# Crystals of three elements: calculated density, transverse speed of sound and shear modulus

For 13 crystals of three elements, the density, transverse speed of sound and shear modulus were calculated with PBEsol in VASP. The values are collected in the following table.

```json
[
  {"crystal": "LiGaTe2", "structure": "I-42d", "density (g/cm³)": 4.693, "transverse speed of sound (km/s)": 1.626, "shear modulus (GPa)": 12},
  {"crystal": "Ca4SO3", "structure": "Pm-3m", "density (g/cm³)": 3.082, "transverse speed of sound (km/s)": 4.523, "shear modulus (GPa)": 63},
  {"crystal": "ZrTiO4", "structure": "R-3m", "density (g/cm³)": 5.628, "transverse speed of sound (km/s)": 4.197, "shear modulus (GPa)": 99},
  {"crystal": "Hf3InN4", "structure": "Pm-3m", "density (g/cm³)": 12.445, "transverse speed of sound (km/s)": 3.114, "shear modulus (GPa)": 121},
  {"crystal": "Cs3RbI4", "structure": "Pm-3m", "density (g/cm³)": 3.790, "transverse speed of sound (km/s)": 1.108, "shear modulus (GPa)": 5},
  {"crystal": "CdCoO2", "structure": "P-4m2", "density (g/cm³)": 6.287, "transverse speed of sound (km/s)": 1.622, "shear modulus (GPa)": 17},
  {"crystal": "AlCuRh2", "structure": "Pmm2", "density (g/cm³)": 9.393, "transverse speed of sound (km/s)": 3.095, "shear modulus (GPa)": 90},
  {"crystal": "CsCdBr3", "structure": "cubic perovskite", "density (g/cm³)": 4.873, "transverse speed of sound (km/s)": 1.670, "shear modulus (GPa)": 14},
  {"crystal": "AlGaRu2", "structure": "P4/mmm", "density (g/cm³)": 9.347, "transverse speed of sound (km/s)": 3.456, "shear modulus (GPa)": 112},
  {"crystal": "MgPb2Se3", "structure": "P-3m1", "density (g/cm³)": 7.269, "transverse speed of sound (km/s)": 1.989, "shear modulus (GPa)": 29},
  {"crystal": "Ca3PbSe4", "structure": "Pm-3m", "density (g/cm³)": 5.087, "transverse speed of sound (km/s)": 2.491, "shear modulus (GPa)": 32},
  {"crystal": "CsK2P", "structure": "Heusler", "density (g/cm³)": 3.084, "transverse speed of sound (km/s)": 1.690, "shear modulus (GPa)": 9},
  {"crystal": "Pd3PtS4", "structure": "Fmmm", "density (g/cm³)": 7.265, "transverse speed of sound (km/s)": 1.786, "shear modulus (GPa)": 23}
]
```

The table shows a tendency for the shear modulus to be higher in crystals whose density is higher. One counterexample is CdCoO2, whose density of 6.287 g/cm³ is higher than that of Ca4SO3 (3.082 g/cm³). Its shear modulus of 17 GPa is nevertheless lower than the 63 GPa found for Ca4SO3. Ca4SO3 and CsK2P differ little in density (3.082 g/cm³ and 3.084 g/cm³) but markedly in shear modulus (63 GPa and 9 GPa).